Here are calculated values for 8 crystals that contain arsenic, covering band gaps, obtained with SCAN using VASP. The crystal structures were relaxed beforehand with r2SCAN. The mean atomic mass column comes straight from the chemical formula rather than from the calculations.

| crystal | band gap (eV) | mean atomic mass (u) |
|---|---|---|
| Cd3As2 (Pn-3m) | 0.00 | 97.41 |
| ZnSnAs2 (P-4m2) | 0.00 | 83.48 |
| In6SbAs5 (P3m1) | 0.00 | 98.77 |
| CaCo2As2 (I4/mmm) | 0.00 | 61.56 |
| AlGa2Sb2As (C222_1) | 0.50 | 80.81 |
| Sc3In2As3N8 (Pm) | 0.75 | 43.83 |
| GaAlAs2 (R3m) | 1.13 | 61.64 |
| Al3Ga2As5 (R3m) | 1.28 | 59.50 |

On the whole, a larger band gap goes along with a lower mean atomic mass in this set. This does not hold for AlGa2Sb2As and CaCo2As2: the band gap of AlGa2Sb2As is larger (0.50 eV compared with 0.00 eV), but its mean atomic mass is higher, 80.81 u against 61.56 u. The 3 crystals that contain gallium have a mean band gap of 0.97 eV, against 0.15 eV for the rest.